## Computed density and mean nearest-neighbour distance of selected crystals that contain platinum

For 14 crystals that contain platinum, the density and mean nearest-neighbour distance were calculated with EAM using LAMMPS. The results are given in the table. The mean atomic mass in the table is determined by the composition alone and is not an output of the calculations.

```
crystal,structure,density (g/cm³),mean nearest-neighbour distance (Å),mean atomic mass (u)
PdPt3,Cmmm,19.28,2.75,173
Co2NiPt12,I4/m,19.70,2.68,168
CoCuPt2,Pmmm,16.58,2.61,128
FeNiPt2,P4/mmm,16.47,2.60,126
Fe7NiPt8,Cmmm,16.29,2.61,126
Ag5Pt,P-3m1,12.40,2.82,122
Co3Pt2,C2/m,15.11,2.55,113
Fe2CoNi2Pt3,Fmm2,15.17,2.52,109
Co2PdPt,P4mm,13.39,2.62,105
CuPtMo6,Pm-3,11.01,2.57,104
Fe2CoPt,Cmcm,13.08,2.44,91
Fe4Ni2PdPt,P4/mmm,11.02,2.56,80
Fe3CoNiPt,Amm2,11.45,2.50,80
Fe3Ni7PdPt,Pmmm,10.45,2.49,73
```

Among the listed crystals, the mean nearest-neighbour distance is largest for Ag5Pt (2.82 Å) and smallest for Fe2CoPt (2.44 Å). A higher mean atomic mass is mostly accompanied by a larger mean nearest-neighbour distance in this table. Compared with Ag5Pt, CoCuPt2 has a higher mean atomic mass (128 u against 122 u) and nevertheless a smaller mean nearest-neighbour distance (2.61 Å against 2.82 Å).